# Calculated density of states near the Fermi level and density of crystals of space group P3m1

Table 1 gives calculated values of density of states near the Fermi level and density for 8 crystals of space group P3m1. The calculations used AM05 and were run in VASP 6.6.1.

| crystal | DOS within 0.2 eV of the Fermi level (states/eV per atom) | density (g/cm³) |
|---|---|---|
| Ga2CO | 0.12 | 5.63 |
| Al3CuPt | 0.20 | 7.37 |
| NbAlPC | 0.35 | 4.28 |
| AlCuPt | 0.45 | 11.46 |
| GeSnPbC | 0.50 | 7.64 |
| AlNiCu | 0.54 | 6.86 |
| AlWN2 | 0.66 | 9.01 |
| TaNbMo | 0.90 | 12.29 |

- Crystals with a higher density tend to have a higher density of states near the Fermi level.
- A counterexample is found in AlCuPt and AlNiCu. With 11.46 g/cm³ against 6.86 g/cm³, AlCuPt has the higher density. With 0.45 states/eV per atom against 0.54 states/eV per atom, its density of states near the Fermi level is still lower than that of AlNiCu.
- A mean density of states near the Fermi level of 0.32 states/eV per atom is found for the 3 crystals that contain carbon. The other crystals give a mean of 0.55 states/eV per atom.
- The density of states near the Fermi level ranges from 0.12 states/eV per atom for Ga2CO to 0.90 states/eV per atom for TaNbMo.